### Outward shift of the neighbours and defect formation energy computed for mercury vacancies in crystals that contain tellurium

This table contains calculated values of outward shift of the neighbours and defect formation energy for 6 mercury vacancies in crystals that contain tellurium. The calculations used PBEsol and were carried out in the unnamed plane-wave code.

```
crystal      crystal structure                                                defect  mean outward shift of neighbours (Å)  defect formation energy (eV)
ZnHg3Te2Se2                 Cm  Hg vacancy (next to 1 Se and 3 Te), cell of 31 atoms                                -0.374                         1.493
Cd2Hg2TeSe3                 Pm  Hg vacancy (next to 3 Se and 1 Te), cell of 31 atoms                                -0.270                         1.849
Cd3HgTe2SeS                 Cm                          Hg vacancy, cell of 31 atoms                                -0.261                         1.956
Hg4TeS3                  P-43m                          Hg vacancy, cell of 31 atoms                                -0.213                         1.790
CdHg3Te4                  Pmm2            Hg vacancy (site 2 of 4), cell of 31 atoms                                -0.278                         1.626
ZnHg2Te3                    Cm            Hg vacancy (site 4 of 4), cell of 23 atoms                                -0.279                         1.416
```

The data show a tendency for a larger outward shift of the neighbours to go with a higher defect formation energy. The tendency does not hold for the Hg vacancy in Hg4TeS3 compared with the Hg vacancy in Cd2Hg2TeSe3. Although the outward shift of the neighbours of the Hg vacancy in Hg4TeS3 is larger (-0.213 Å against -0.270 Å), its defect formation energy, 1.790 eV, is lower than the 1.849 eV of the Hg vacancy in Cd2Hg2TeSe3. The largest outward shift of the neighbours in the table belongs to the Hg vacancy in Hg4TeS3 (-0.213 Å), the smallest to the Hg vacancy in ZnHg3Te2Se2 (-0.374 Å).

Conditions: neutral defects. Reference for exchanged atoms: the pure elements.